### Net spin moment per atom, mean nearest-neighbour distance and surface energy across films that contain iron

Here 14 films that contain iron appear with their net spin moment per atom, mean nearest-neighbour distance and surface energy, each computed with LDA using VASP.

```
crystal           crystal structure    film  net moment per atom (μB)  mean nearest-neighbour distance (Å)  surface energy (J/m²)
FeCoRuSi(110)                 F-43m   4.0 Å                     0.993                               2.3685                  2.465
FeNi2Pt(110)                   Pmmm   8.3 Å                     1.071                               2.4489                  2.235
FeCo(110)                 CsCl type  15.6 Å                     2.142                               2.3693                  2.800
Fe2CoNi(110)                   Pmmm   3.9 Å                     1.856                               2.3184                  2.790
RbFeMo2O8(10-10)              P-3m1   9.7 Å                     0.250                               1.8050                  1.806
Fe2CoNiB2(110)                 Fmm2   5.3 Å                     0.779                               2.0192                  3.175
FeNi3(111)               Cu3Au type   4.0 Å                     1.132                               2.3578                  2.527
Fe2Ni3(100)                    C2/m   3.5 Å                     1.488                               2.3645                  2.886
Cr3Fe2(100)                    C2/m   5.7 Å                     0.388                               2.2371                  3.685
Fe3Ge(0001)                P6_3/mmc   6.1 Å                     1.327                               2.4369                  2.059
NaFeO2(11-20)                  R-3m   4.3 Å                     0.701                               1.9447                  1.388
Fe2B(101)                    I4/mcm   7.9 Å                     1.053                               2.0452                  3.540
Fe3NiB2(110)                   Fmm2   7.0 Å                     0.918                               2.0122                  3.183
FeCoNi(010)                    Imm2   7.0 Å                     1.546                               2.3933                  3.054
```

The net spin moment per atom peaks at 2.142 μB for FeCo(110) and bottoms out at 0.250 μB for RbFeMo2O8(10-10). The table shows a tendency for the mean nearest-neighbour distance to increase with the net spin moment per atom. Fe2CoNi(110) and FeNi2Pt(110) go against this tendency: Fe2CoNi(110) has the larger net spin moment per atom (1.856 μB against 1.071 μB), yet its mean nearest-neighbour distance is smaller (2.3184 Å against 2.4489 Å).